I computed the volume per atom, formation energy and density of states near the Fermi level for 11 crystals that contain hafnium with AM05, using SIESTA 5.4.2, and collect the results in the following table. I obtained the mean atomic mass from the formula of each crystal, not from the calculations.

| crystal | structure | volume per atom (Å³) | formation energy (eV/atom) | DOS within 0.2 eV of the Fermi level (states/eV per atom) | mean atomic mass (u) |
|---|---|---|---|---|---|
| SrHfCuO4 | I4mm | 12.268 | -2.436 | 0.102 | 56.24 |
| BaHfCuO4 | I4mm | 13.192 | -2.359 | 0.117 | 63.34 |
| HfCuPbO4 | I4mm | 12.975 | -1.851 | 0.119 | 73.32 |
| Hf3C2N | I4/mmm | 11.971 | -1.416 | 0.196 | 95.58 |
| HfN | rock salt | 11.411 | -2.056 | 0.293 | 96.25 |
| YHfRu2 | P4/mmm | 17.672 | -0.506 | 0.393 | 117.38 |
| HfWS5 | I4mm | 33.803 | -0.468 | 0.468 | 74.66 |
| HfWSe5 | I4mm | 39.397 | -0.131 | 0.549 | 108.17 |
| HfSi2 | fluorite | 19.602 | 0.193 | 0.739 | 78.22 |
| ZrHf9 | P-6m2 | 21.759 | 0.001 | 0.751 | 169.76 |
| ZrHf | WC type | 22.120 | 0.004 | 0.898 | 134.86 |

The volume per atom is largest for HfWSe5, with 39.397 Å³, and smallest for HfN, with 11.411 Å³. In most cases, the crystal with the higher formation energy also has the larger volume per atom. I note an exception in Hf3C2N and BaHfCuO4: Hf3C2N has the higher formation energy (-1.416 eV/atom, against -2.359 eV/atom for BaHfCuO4), while its volume per atom of 11.971 Å³ is smaller than the 13.192 Å³ of BaHfCuO4. Comparing HfSi2 with HfWS5 gives another exception: although HfSi2 has the higher formation energy, 0.193 eV/atom against -0.468 eV/atom, its volume per atom (19.602 Å³) is smaller than that of HfWS5 (33.803 Å³). I average the volume per atom separately: 12.812 Å³ for the 3 crystals that contain oxygen, and 22.217 Å³ for the rest.